Computed minimum direct gap, surface energy relative to the bulk and H2, electron affinity and ionisation energy of films with (100) faces

For 8 films with (100) faces I computed minimum direct gap, surface energy relative to the bulk and H2, electron affinity and ionisation energy at the PBEsol level in Quantum ESPRESSO. The table gives the values.

\begin{tabular}{lrrrrrr}
\hline
crystal & crystal structure & film & minimum direct gap (eV) & surface energy against bulk and H2 (J/m²) & electron affinity (eV) & ionisation energy (eV) \\
\hline
Si3Ge2C(100) & I-4m2 & 3.7 Å, H-capped & 1.0 & -0.13 & 3.436 & 4.400 \\
Si5C(100) & I-4m2 & 3.6 Å, H-capped & 0.8 & -0.16 & 3.476 & 4.308 \\
Si3Ge(100) & Fmm2 & 7.8 Å, H-capped & 1.3 & 0.21 & 3.577 & 4.785 \\
Si5Ge(100) & I-4m2 & 7.7 Å, H-capped & 1.1 & 0.18 & 3.583 & 4.665 \\
Si3Ge2Sn(100) & Imm2 & 8.0 Å, H-capped & 0.8 & 0.23 & 3.591 & 4.402 \\
Si3GeSn2(100) & Imm2 & 6.2 Å, H-capped & 1.0 & 0.26 & 3.607 & 4.594 \\
SiGe(100) & C2/m & 12.8 Å, H-capped & 0.8 & 0.24 & 3.711 & 4.499 \\
Si3Sn(100) & P2/m & 17.1 Å, H-capped & 0.3 & 0.26 & 4.086 & 4.326 \\
\hline
\end{tabular}

In most cases I see a higher surface energy relative to the bulk and H2 go along with a larger electron affinity. An exception is Si5C(100): its electron affinity (3.476 eV) is larger than that of Si3Ge2C(100) (3.436 eV), yet its surface energy relative to the bulk and H2 (-0.16 J/m²) is lower than that of Si3Ge2C(100) (-0.13 J/m²). I separated the 3 crystals that contain tin from the rest. Their mean surface energy relative to the bulk and H2 is 0.25 J/m², that of the rest 0.07 J/m².